Crystals that contain fluorine: minimum direct gap, volume per atom and effective electron mass

The table gives calculated minimum direct gap, volume per atom and effective electron mass for 15 crystals that contain fluorine. The calculations were done in VASP at the PBE level.

```
crystal     structure  minimum direct gap (eV)  volume per atom (Å³)  electron mass (mₑ)
LiYF4            R-3m                    6.873                 13.15               0.615
MgF2           rutile                    6.852                 11.28               0.527
SrMgF4         P4/mmm                    5.791                 13.52               0.518
Ca2PbF6         P-3m1                    5.031                 15.32               0.744
RbMg2BO3F2        R32                    4.811                 17.91               0.570
MgZnF4       I4_1/amd                    4.331                 10.65               0.468
NaTeH6O6F          R3                    3.765                  9.75               0.733
InTlBi2F8          Cm                    3.576                 22.35               0.863
BaMgCl2F2        R-3m                    2.621                 23.03               0.870
AgSbF4           R-3m                    2.608                 15.67               0.766
PClF4          P4/nmm                    2.437                 17.65               0.681
PBrF4          P4/nmm                    2.118                 19.40               0.583
Cd3Br4F2       I4/mmm                    1.693                 31.57               0.263
BaMnSbF        P4/nmm                    0.742                 24.44               3.047
SrAgOF         P4/nmm                    0.377                 16.03               0.402
```

- Cd3Br4F2 comes out with the largest volume per atom in the table, 31.57 Å³, while NaTeH6O6F has the smallest, 9.75 Å³.
- In general, the minimum direct gap goes down as the volume per atom goes up, although not in every case.
- This does not hold for BaMgCl2F2 and SrAgOF, though: the volume per atom of BaMgCl2F2 is larger (23.03 Å³ compared with 16.03 Å³), yet its minimum direct gap is larger than that of SrAgOF (2.621 eV compared with 0.377 eV).